Mean nearest-neighbour distance and surface energy computed for films that contain platinum

The mean nearest-neighbour distance and surface energy of 12 films that contain platinum are given in the table. All of them were obtained from calculations with PET-OMAD-S in UPET 0.3.1.

```
crystal            crystal structure    film  mean nearest-neighbour distance (Å)  surface energy (J/m²)
PdPtTe4(001)                  P2_1/c   9.8 Å                                 2.69                   0.34
LuScPt2Bi2(11-20)                R3m   4.7 Å                                 2.64                   1.05
PtSb2(10-10)                   P-3m1   3.5 Å                                 2.60                   0.75
PdPtTe2(11-20)                   R3m   6.0 Å                                 2.59                   0.60
Cu5Pt(001)                      P2/m  18.7 Å                                 2.52                   1.77
HfPtSi(110)             half-Heusler   6.5 Å                                 2.52                   2.14
ZrPtSi2(100)                  Pmn2_1   4.1 Å                                 2.50                   1.44
Al4CuPt(100)                    I422   6.0 Å                                 2.49                   1.48
Al3CuPt(11-20)                  P3m1   8.5 Å                                 2.48                   1.30
PdPtSi2(010)                  Pmn2_1  16.6 Å                                 2.41                   1.65
NiPtSi2(100)                  Pmn2_1   5.2 Å                                 2.30                   1.82
CoPtO2(11-20)                   R-3m   4.2 Å                                 1.86                   1.91
```

As a rough guide, the crystals whose surface energy is higher are mostly the ones whose mean nearest-neighbour distance is smaller. Compare HfPtSi(110) with PdPtSi2(010): the surface energy is 2.14 J/m² for HfPtSi(110) and 1.65 J/m² for PdPtSi2(010), so HfPtSi(110) has the higher surface energy. Even so, its mean nearest-neighbour distance of 2.52 Å is larger than the 2.41 Å of PdPtSi2(010). The mean nearest-neighbour distance is largest for PdPtTe4(001) (2.69 Å) and smallest for CoPtO2(11-20) (1.86 Å).